Density of states near the Fermi level and surface energy for a set of films with (010) faces

We report calculated density of states near the Fermi level and surface energy for 10 films with (010) faces. Calculations used PBEsol in Quantum ESPRESSO 7.5.

```
crystal          crystal structure    film  DOS within 0.2 eV of the Fermi level (states/eV per atom)  surface energy (J/m²)
ZrTiN2(010)                   Pmmn   8.8 Å                                                        0.4                    1.5
Co2W2BP(010)                Pmn2_1  17.5 Å                                                        0.7                    3.0
TiRuO4(010)                   Cmmm   6.6 Å                                                        0.7                    0.7
Ta2W2Mo(010)                    Cm   4.5 Å                                                        1.2                    3.1
Zr2Ti2NbN5(010)               Immm   8.8 Å                                                        0.4                    1.5
Ta2W3(010)                    Fmmm   6.8 Å                                                        1.0                    3.3
Hf2NiCu(010)                  Amm2   6.4 Å                                                        1.0                    2.1
Nb2W3(010)                    Fmmm   6.8 Å                                                        1.0                    3.2
BaAl2In2(010)                 Imm2   7.1 Å                                                        0.7                    0.7
Nb2WMo3(010)                  Cmm2   6.8 Å                                                        1.0                    3.0
```

Crystals that contain tungsten (5 in total) show a mean surface energy of 3.1 J/m², compared with 1.3 J/m² for the others. Crystals with a higher density of states near the Fermi level tend to have a higher surface energy. TiRuO4(010) deviates from this trend: its density of states near the Fermi level (0.7 states/eV per atom) exceeds that of ZrTiN2(010) (0.4 states/eV per atom), yet its surface energy (0.7 J/m²) is lower than that of ZrTiN2(010) (1.5 J/m²). The tendency is also broken by Ta2W2Mo(010) relative to Ta2W3(010): density of states near the Fermi level of 1.2 states/eV per atom against 1.0 states/eV per atom, but surface energy of 3.1 J/m² against 3.3 J/m², so the surface energy of Ta2W2Mo(010) is lower despite its higher density of states near the Fermi level.